Table of effective electron mass and effective hole mass for crystals of four elements

The table below lists the effective electron mass and effective hole mass of 10 crystals of four elements, as calculated with AM05+U in VASP.

```
crystal     structure  electron mass (mₑ)  hole mass (mₑ)
Zn3HgSe2S2       P3m1               0.111           0.335
GaCuSeS            Cc               0.129           0.303
Al2CuAgS4       I-42m               0.227           0.553
ScGaCu2O4       P-3m1               0.448           3.024
Zn3CdSe2S2       P3m1               0.139           0.344
Zn2Pb2SeS3       P3m1               0.717           0.737
Zn2Hg2SeS3       P3m1               0.068           0.192
Mg2Zn2SeS3       P3m1               0.209           0.477
Sr2MnSnO6       P-3m1               1.478           1.787
Zn2Cd2SeS3       P3m1               0.149           0.397
```

The effective electron mass ranges from 0.068 mₑ for Zn2Hg2SeS3 to 1.478 mₑ for Sr2MnSnO6. On the whole, the crystals with the larger effective electron mass are also those with the larger effective hole mass.

An exception is GaCuSeS. Its effective electron mass of 0.129 mₑ exceeds the 0.111 mₑ of Zn3HgSe2S2, but its effective hole mass, 0.303 mₑ, is smaller than that of Zn3HgSe2S2, 0.335 mₑ. For the 7 crystals that contain selenium, the effective electron mass averages 0.217 mₑ, against 0.718 mₑ for the other crystals.